## Grüneisen parameter, lattice parameter c and shear modulus of crystals of space group I-4m2 that contain sulfur

Calculations with PBEsol, run in VASP 6.6.1, supplied the Grüneisen parameter, lattice parameter c and shear modulus of the 10 crystals of space group I-4m2 that contain sulfur collected in the table below.

| crystal | Grüneisen parameter at 300 K | c (Å) | shear modulus (GPa) |
|---|---|---|---|
| Cd3Te2S | 0.49 | 18.669 | 14.7 |
| MgCd2Te2S | 0.45 | 18.659 | 13.5 |
| ZnCd2Te2S | 0.66 | 18.376 | 17.9 |
| BeCd2Te2S | 0.70 | 18.292 | 21.0 |
| Zn3Te2S | 0.89 | 17.371 | 26.4 |
| Zn2CdSe2S | 0.69 | 17.247 | 23.9 |
| ZnCd2S3 | 0.59 | 17.202 | 21.2 |
| MgZn2Se2S | 0.66 | 17.055 | 23.1 |
| Mg2CdS3 | 0.48 | 17.015 | 17.8 |
| Be2CdS3 | 0.78 | 16.091 | 39.5 |

- The Grüneisen parameter spans a range from 0.45 for MgCd2Te2S up to 0.89 for Zn3Te2S.
- In most cases, the crystals with the larger Grüneisen parameter are also the ones with the higher shear modulus.
- The comparison between BeCd2Te2S and MgZn2Se2S breaks the pattern. The Grüneisen parameter is 0.70 for BeCd2Te2S and 0.66 for MgZn2Se2S, but the shear modulus of BeCd2Te2S, 21.0 GPa, is lower than the 23.1 GPa found for MgZn2Se2S.